I ran AM05 calculations in Quantum ESPRESSO 7.5 for 10 crystals of the Cu3Au type, and the table gives their density of states near the Fermi level, lattice parameter a and density. The mean atomic mass is fixed by the formula of each crystal, so it is not an output of the calculations.

| crystal | DOS within 0.2 eV of the Fermi level (states/eV per atom) | mean atomic mass (u) | a (Å) | density (g/cm³) |
|---|---|---|---|---|
| Ag3Au | 0.262 | 130.1 | 4.05 | 12.966 |
| ZnAg3 | 0.269 | 97.2 | 3.99 | 10.136 |
| ZnGa3 | 0.327 | 68.6 | 4.04 | 6.891 |
| MnPt3 | 0.821 | 160.0 | 3.86 | 18.449 |
| AgPt3 | 0.870 | 173.3 | 3.93 | 18.939 |
| FePd3 | 0.870 | 93.8 | 3.83 | 11.101 |
| FeCo3 | 1.026 | 58.2 | 3.48 | 9.145 |
| VPt3 | 1.066 | 159.0 | 3.86 | 18.378 |
| FePt3 | 1.099 | 160.3 | 3.85 | 18.682 |
| MnNi3 | 1.262 | 57.8 | 3.49 | 9.030 |

Where the density of states near the Fermi level is higher, the lattice parameter a is mostly smaller. An exception to this is VPt3. Its density of states near the Fermi level (1.066 states/eV per atom) is higher than that of FePd3 (0.870 states/eV per atom), yet its lattice parameter a (3.86 Å) is larger than the 3.83 Å of FePd3. I found a further exception in FePt3 and FeCo3. The density of states near the Fermi level of FePt3 is higher (1.099 states/eV per atom versus 1.026 states/eV per atom for FeCo3), but its lattice parameter a is larger than that of FeCo3 (3.85 Å versus 3.48 Å).